**Results for films with (11-20) faces: work function and density of states near the Fermi level**

Below are 12 films with (11-20) faces with their work function and density of states near the Fermi level, as calculated in CP2K 2026.2 with rev-vdW-DF2. These calculations start from structures that had already been relaxed with PBE.

```
crystal         crystal structure   film  work function (eV)  DOS within 0.2 eV of the Fermi level (states/eV per atom)
TaSiC2(11-20)                 R3m  9.6 Å                4.28                                                        0.2
VAlC2(11-20)                 P3m1  5.1 Å                4.34                                                        0.4
Cd3TeS2(11-20)              P-3m1  6.0 Å                5.01                                                        0.5
MoSiC2(11-20)              P6_3mc  7.8 Å                4.82                                                        0.5
AlInBi2(11-20)               R-3m  8.5 Å                4.36                                                        0.6
ZrMoN2(11-20)               P-6m2  4.5 Å                3.74                                                        0.6
TaMoN2(11-20)            P6_3/mmc  7.3 Å                4.29                                                        0.6
CoPtO2(11-20)                R-3m  4.3 Å                4.99                                                        0.9
MoP(11-20)                WC type  9.7 Å                4.89                                                        0.9
TiTaSi2(11-20)               R-3m  5.4 Å                4.69                                                        1.0
LaY(11-20)                    R3m  7.4 Å                2.96                                                        1.6
Rh(11-20)                     hcp  9.5 Å                4.61                                                        1.9
```

Rh(11-20) comes out with the highest density of states near the Fermi level, at 1.9 states/eV per atom, while TaSiC2(11-20) has the lowest density of states near the Fermi level, at 0.2 states/eV per atom. We see no clear connection between the work function and the density of states near the Fermi level here. Averaged over the 3 crystals that contain carbon, the density of states near the Fermi level is 0.4 states/eV per atom. For the rest it is 1.0 states/eV per atom.